Crystals of two elements: band gap, density and mean nearest-neighbour distance

The table holds calculated band gap, density and mean nearest-neighbour distance for 13 crystals of two elements. The method was PBEsol+D3(BJ), and the program was the unnamed code. Unlike the other values, the mean atomic mass follows directly from the formula.

```json
[
  {"crystal": "HgTe", "structure": "zinc blende", "band gap (eV)": 0.0, "density (g/cm³)": 8.20, "mean nearest-neighbour distance (Å)": 2.784, "mean atomic mass (u)": 164.09},
  {"crystal": "HgS", "structure": "zinc blende", "band gap (eV)": 0.0, "density (g/cm³)": 7.84, "mean nearest-neighbour distance (Å)": 2.520, "mean atomic mass (u)": 116.33},
  {"crystal": "WS2", "structure": "R3m", "band gap (eV)": 0.7, "density (g/cm³)": 8.36, "mean nearest-neighbour distance (Å)": 2.389, "mean atomic mass (u)": 82.65},
  {"crystal": "LuAl2", "structure": "cubic Laves", "band gap (eV)": 0.0, "density (g/cm³)": 6.99, "mean nearest-neighbour distance (Å)": 2.833, "mean atomic mass (u)": 76.31},
  {"crystal": "GaN", "structure": "zinc blende", "band gap (eV)": 1.8, "density (g/cm³)": 6.21, "mean nearest-neighbour distance (Å)": 1.937, "mean atomic mass (u)": 41.87},
  {"crystal": "ZrO2", "structure": "CdI2 type", "band gap (eV)": 3.9, "density (g/cm³)": 5.05, "mean nearest-neighbour distance (Å)": 2.100, "mean atomic mass (u)": 41.07},
  {"crystal": "CaAl2", "structure": "cubic Laves", "band gap (eV)": 0.0, "density (g/cm³)": 2.60, "mean nearest-neighbour distance (Å)": 2.928, "mean atomic mass (u)": 31.35},
  {"crystal": "Ti2O3", "structure": "R-3c", "band gap (eV)": 0.0, "density (g/cm³)": 4.78, "mean nearest-neighbour distance (Å)": 1.984, "mean atomic mass (u)": 28.75},
  {"crystal": "TiO2", "structure": "Fd-3m", "band gap (eV)": 3.4, "density (g/cm³)": 1.85, "mean nearest-neighbour distance (Å)": 1.800, "mean atomic mass (u)": 26.62},
  {"crystal": "SO2", "structure": "Aea2", "band gap (eV)": 2.4, "density (g/cm³)": 2.10, "mean nearest-neighbour distance (Å)": 1.453, "mean atomic mass (u)": 21.35},
  {"crystal": "BP", "structure": "zinc blende", "band gap (eV)": 1.1, "density (g/cm³)": 3.07, "mean nearest-neighbour distance (Å)": 1.944, "mean atomic mass (u)": 20.89},
  {"crystal": "Al2O3", "structure": "R-3c", "band gap (eV)": 6.2, "density (g/cm³)": 4.02, "mean nearest-neighbour distance (Å)": 1.852, "mean atomic mass (u)": 20.39},
  {"crystal": "MgO2", "structure": "Pa-3", "band gap (eV)": 4.0, "density (g/cm³)": 3.36, "mean nearest-neighbour distance (Å)": 1.674, "mean atomic mass (u)": 18.77}
]
```

WS2 has the highest density in the table, 8.36 g/cm³. The lowest density belongs to TiO2, with 1.85 g/cm³. There is a trend. A higher mean atomic mass tends to go with a higher density. Compare TiO2 and MgO2. The mean atomic mass is higher for TiO2, 26.62 u against 18.77 u. Still, the density of TiO2 is lower, 1.85 g/cm³ against 3.36 g/cm³. Consider the volumes. Each atom in TiO2 takes up 23.95 Å³, against 9.27 Å³ in MgO2. That is why TiO2 is the less dense crystal even though its atoms are heavier. Density is mean atomic mass over volume per atom. Take the 6 crystals that contain oxygen. Their density is 3.53 g/cm³ on average. The remaining crystals average 6.18 g/cm³.